Crystals that contain aluminium compared by mean nearest-neighbour distance and formation energy

The table collects PET-OMat-S results from UPET for the mean nearest-neighbour distance and formation energy of 12 crystals that contain aluminium.

| crystal | structure | mean nearest-neighbour distance (Å) | formation energy (eV/atom) |
|---|---|---|---|
| AlGa5P6 | R3 | 2.382 | -0.4491 |
| AlGa2InAs4 | Pm | 2.508 | -0.3260 |
| Y4Sc2AlInN8 | Pm | 2.287 | -1.4108 |
| YAl4N5 | C2/m | 2.019 | -1.2201 |
| Nb4AlGaC2 | P-3m1 | 2.362 | -0.5422 |
| Al2GaInN4 | Cm | 1.942 | -0.7750 |
| Al5As3P2 | Imm2 | 2.416 | -0.5357 |
| Al3Ga3As2P4 | Pmm2 | 2.405 | -0.4776 |
| Mn3Zn2Al | P4/mmm | 2.627 | -0.0850 |
| TiAlWMo | P4mm | 2.729 | -0.1932 |
| Y2AlGaNi8 | Cmmm | 2.507 | -0.5086 |
| Al2In2AsP3 | Pm | 2.453 | -0.3722 |

The data show a broad trend in which the mean nearest-neighbour distance is larger where the formation energy is higher. Compared with Al5As3P2, AlGa5P6 has a higher formation energy (-0.4491 eV/atom against -0.5357 eV/atom) but a smaller mean nearest-neighbour distance (2.382 Å against 2.416 Å), contrary to the trend.

Another exception involves Al2GaInN4 and Y4Sc2AlInN8. The formation energy of Al2GaInN4 is higher, at -0.7750 eV/atom compared with -1.4108 eV/atom, but its mean nearest-neighbour distance of 1.942 Å is smaller than the 2.287 Å of Y4Sc2AlInN8. The mean nearest-neighbour distance ranges from 1.942 Å for Al2GaInN4 to 2.729 Å for TiAlWMo.